### Calculated minimum direct gaps for crystals of space group I4/mmm

For 7 crystals of space group I4/mmm, the minimum direct gaps given here were computed at the LDA level using FLEUR. The geometries were taken from an earlier relaxation performed with PBEsol. The mean atomic mass column follows from the formula of each crystal and is included for reference.

| crystal | minimum direct gap (eV) | mean atomic mass (u) |
|---|---|---|
| Cs2HgF4 | 3.30 | 77 |
| MgZn2O3 | 2.69 | 34 |
| Na2PdH4 | 2.06 | 22 |
| Zr2N2O | 1.86 | 45 |
| Al2Os | 1.18 | 81 |
| Sc2InN3 | 0.44 | 41 |
| Sc2GaN3 | 0.35 | 34 |

Within this table, knowing the mean atomic mass of a crystal gives little indication of its minimum direct gap.